### Results table: minimum direct gap and electron affinity of films with (010) faces

For 13 films with (010) faces, the minimum direct gap and electron affinity were calculated in CP2K at the PBE level and are listed below. Relaxation of the crystal structures had been carried out with PBEsol beforehand.

| crystal | crystal structure | film | minimum direct gap (eV) | electron affinity (eV) |
|---|---|---|---|---|
| V2CdO6(010) | C2/m | 5.3 Å | 2.15 | 4.87 |
| Nb2O5(010) | Pmmn | 19.3 Å | 1.78 | 4.83 |
| NbGaO4(010) | Cmmm | 6.7 Å | 2.89 | 4.48 |
| Al2GaAsP2(010) | Imm2 | 17.6 Å | 1.60 | 4.40 |
| Zn2SO(010) | Cm | 5.2 Å | 2.24 | 3.94 |
| Si3Sn(010) | Fmm2 | 4.8 Å, H-capped | 1.93 | 3.87 |
| GeSnN2(010) | Ima2 | 11.5 Å | 1.15 | 3.77 |
| AlGaInAs3(010) | Imm2 | 4.1 Å | 1.40 | 3.67 |
| ZnSb(010) | Pbca | 3.8 Å | 1.34 | 3.64 |
| CaC2(010) | C2/c | 8.2 Å | 2.05 | 3.29 |
| Si3Ge2Sn(010) | Imm2 | 6.0 Å, H-capped | 1.08 | 3.24 |
| YNbO4(010) | C2/c | 5.5 Å | 4.08 | 2.96 |
| HfO2(010) | P2_1/c | 10.4 Å | 1.89 | 1.70 |

In this set, knowing the electron affinity of a crystal says little about its minimum direct gap. With an electron affinity of 4.48 eV for NbGaO4(010) and 4.40 eV for Al2GaAsP2(010), the two are close in electron affinity. Their minimum direct gaps, 2.89 eV and 1.60 eV, are not.